Computed maximum gap near the Fermi level and distance to the site's neighbours of point defects in crystals that contain ruthenium

For this part of the report, 14 point defects in crystals that contain ruthenium were calculated with r2SCAN in the unnamed code, and their maximum gap near the Fermi level and distance to the site's neighbours are given in the table.

\begin{tabular}{lrrrr}
\hline
crystal & crystal structure & defect & max. gap near the Fermi level (eV) & mean distance to neighbours (Å) \\
\hline
Al2Ru & Fddd & 25\% Si & 0.532 & 2.63 \\
TaRuSb & half-Heusler & Ir-doped, cell of 24 atoms & 0.855 & 2.69 \\
RuP4 & P-1 & Tc-doped, cell of 30 atoms & 1.268 & 2.37 \\
LaSc2RuO6 & R3 & 25\% Zr & 1.719 & 2.11 \\
RuP3 & P-1 & Te-doped, cell of 48 atoms & 1.072 & 2.46 \\
SrRuP2O8 & C2/m & Ge-doped, cell of 36 atoms & 0.768 & 1.75 \\
LiRuBi2O6 & P2\_1/c & Sn-doped, cell of 40 atoms & 0.263 & 2.36 \\
Ba2LaRuO6 & P-1 & Co-doped, cell of 40 atoms & 0.495 & 1.88 \\
RuTeSe & Pmn2\_1 & Bi-doped, cell of 24 atoms & 0.392 & 2.71 \\
SrRu2O6 & P-31m & F-doped, cell of 27 atoms & 0.236 & 2.13 \\
RuPSe & P2\_1/c & 8.33\% Te & 0.218 & 2.54 \\
RuS2 & Pa-3 & Cl-doped, cell of 48 atoms & 0.520 & 2.45 \\
RuP2 & Pnnm & 12.5\% Co & 0.281 & 2.31 \\
RuSi & P2\_13 & Fe-doped, cell of 64 atoms & 0.267 & 2.65 \\
\hline
\end{tabular}

The maximum gap near the Fermi level ranged from 0.218 eV for RuPSe with 8.33% Te to 1.719 eV for LaSc2RuO6 with 25% Zr. Across the table, the maximum gap near the Fermi level did not follow the distance to the site's neighbours in any clear way. Although the distance to the site's neighbours of LaSc2RuO6 with 25% Zr (2.11 Å) was very close to that of F-doped SrRu2O6 (2.13 Å), the maximum gap near the Fermi level was clearly different: 1.719 eV for LaSc2RuO6 with 25% Zr and 0.236 eV for F-doped SrRu2O6.